### Crystals of space group Pm and their calculated transverse speed of sound, mean nearest-neighbour distance and Poisson's ratio

The following table reports calculated transverse speed of sound, mean nearest-neighbour distance and Poisson's ratio for 13 crystals of space group Pm. The calculations were made with MACE-MPA-0, and MACE was used throughout.

<table>
<tr><th>crystal</th><th>transverse speed of sound (km/s)</th><th>mean nearest-neighbour distance (Å)</th><th>Poisson's ratio</th></tr>
<tr><td>Pd5Pt3Ge8</td><td>1.988</td><td>2.5170</td><td>0.3474</td></tr>
<tr><td>NbVCN</td><td>3.963</td><td>2.1591</td><td>0.3466</td></tr>
<tr><td>Cd4Te2SeS</td><td>1.610</td><td>2.6843</td><td>0.3406</td></tr>
<tr><td>PdPtSiGe</td><td>2.209</td><td>2.4833</td><td>0.3400</td></tr>
<tr><td>Fe3NiCuPt</td><td>2.438</td><td>2.5544</td><td>0.3341</td></tr>
<tr><td>NiPt3Si3Ge</td><td>2.429</td><td>2.4191</td><td>0.3288</td></tr>
<tr><td>Co3NiSi2</td><td>3.591</td><td>2.3083</td><td>0.3102</td></tr>
<tr><td>Mg4ZnCdAs4</td><td>2.118</td><td>2.6510</td><td>0.3099</td></tr>
<tr><td>ZrTa2NbSi3Ge</td><td>2.735</td><td>2.5710</td><td>0.3039</td></tr>
<tr><td>ZrSi2SnO8</td><td>4.622</td><td>1.8767</td><td>0.2778</td></tr>
<tr><td>HfSi2SnO8</td><td>4.330</td><td>1.8724</td><td>0.2683</td></tr>
<tr><td>TiSi2SnO8</td><td>5.165</td><td>1.8596</td><td>0.2520</td></tr>
<tr><td>MnFe3B4</td><td>4.792</td><td>1.9481</td><td>0.2046</td></tr>
</table>

Taken as a whole, the table shows a lower transverse speed of sound for crystals whose Poisson's ratio is higher. The tendency does not hold for NbVCN and Mg4ZnCdAs4. With a Poisson's ratio of 0.3466, NbVCN lies above Mg4ZnCdAs4 at 0.3099, yet the transverse speed of sound of NbVCN is higher, with 3.963 km/s against 2.118 km/s. Averaged over the 3 crystals that contain tin, the Poisson's ratio amounts to 0.2660. For the others, the average is 0.3166. The Poisson's ratio follows no uniform trend in the series TiSi2SnO8 0.2520, ZrSi2SnO8 0.2778, HfSi2SnO8 0.2683, in which a single element is replaced by the next one down its group.